HSE06@PBE calculations in GPAW give the minimum direct gap and electron affinity of the 8 films with (11-20) faces that contain selenium listed here. All structures had first been relaxed, using PBEsol.

| crystal | crystal structure | film | minimum direct gap (eV) | electron affinity (eV) |
|---|---|---|---|---|
| MgSe(11-20) | wurtzite | 8.4 Å | 3.8 | 3.2 |
| NaInSe2(11-20) | R-3m | 7.9 Å | 2.6 | 3.4 |
| NaBiSeS(11-20) | R3m | 8.2 Å | 2.5 | 2.9 |
| CdSe(11-20) | wurtzite | 8.6 Å | 2.4 | 4.0 |
| Cd2SeS(11-20) | R3m | 8.4 Å | 2.4 | 4.1 |
| CdPbSe2(11-20) | R-3m | 8.3 Å | 2.1 | 3.6 |
| YHSe(11-20) | P-6m2 | 3.8 Å | 2.0 | 4.2 |
| Cd2TeSe(11-20) | P3m1 | 13.3 Å | 1.8 | 4.0 |

The electron affinity mostly falls as the minimum direct gap rises: a larger minimum direct gap tends to mean a smaller electron affinity. Against this tendency, CdSe(11-20) has a larger minimum direct gap than CdPbSe2(11-20) (2.4 eV against 2.1 eV) and yet a larger electron affinity (4.0 eV against 3.6 eV). At 4.2 eV, the electron affinity of YHSe(11-20) is the largest in the table. At 2.9 eV, that of NaBiSeS(11-20) is the smallest. Averaged over the 4 crystals that contain cadmium, the electron affinity is 3.9 eV, against 3.4 eV for the others.